Calculated minimum direct gaps for crystals that contain germanium

For 10 crystals that contain germanium, the table gives the minimum direct gaps calculated with PW91 in GPAW. All calculations start from structures relaxed with LDA. Mean atomic masses in the table follow from the formulas and are not results of the calculations.

```
crystal           minimum direct gap (eV)  mean atomic mass (u)
Si3GeO8 (C2/m)                        4.2                 23.74
GeO2 (P3_221)                         3.7                 34.88
GeO2 (P4_12_12)                       3.6                 34.88
SiGeO4 (P-42_1m)                      3.3                 27.45
Ge2SiN4 (Pm)                          3.2                 32.77
GeO2 (Fd-3m)                          3.1                 34.88
GeO2 (rutile)                         1.9                 34.88
TiGeC2 (P6_3mc)                       1.3                 36.13
Si4GeSn5 (Imm2)                       0.6                 77.85
GeSnTe2 (Cm)                          0.2                111.63
```

The largest minimum direct gap in the table belongs to Si3GeO8 (4.2 eV), the smallest to GeSnTe2 (0.2 eV). Where the minimum direct gap is larger, the mean atomic mass tends to be lower.

Against the tendency, GeO2 (P3_221) has a larger minimum direct gap than Ge2SiN4 (3.7 eV against 3.2 eV) and still a mean atomic mass that is higher, 34.88 u against 32.77 u. The 6 crystals that contain oxygen have a mean minimum direct gap of 3.3 eV, the others one of 1.3 eV.